**Crystals that contain iron: net spin moment per atom and band gap**

This entry lists 7 crystals that contain iron together with their net spin moment per atom and band gap, which I obtained from HSEsol calculations in VASP 6.6.1. I used structures relaxed with rev-vdW-DF2 as input for these calculations. The mean atomic mass is not a result of the calculations. It follows directly from the formula.

```
crystal  structure  net moment per atom (μB)  band gap (eV)  mean atomic mass (u)
TiFeCl6         R3                     0.500           1.71                 39.55
FePS3         C2/m                     0.000           2.57                 36.60
FeSbO3        P4mm                     0.000           2.64                 45.12
FeSe     rock salt                     1.998           0.00                 67.41
FeI2     CdI2 type                     1.333           0.00                103.21
FeBr2    CdI2 type                     1.333           0.00                 71.88
ScFeCl6         R3                     0.625           2.88                 39.19
```

On the whole, the net spin moment per atom is smaller where the band gap is larger. Compare ScFeCl6 with FePS3: the first has the larger band gap (2.88 eV against 2.57 eV) and still the larger net spin moment per atom (0.625 μB against 0.000 μB).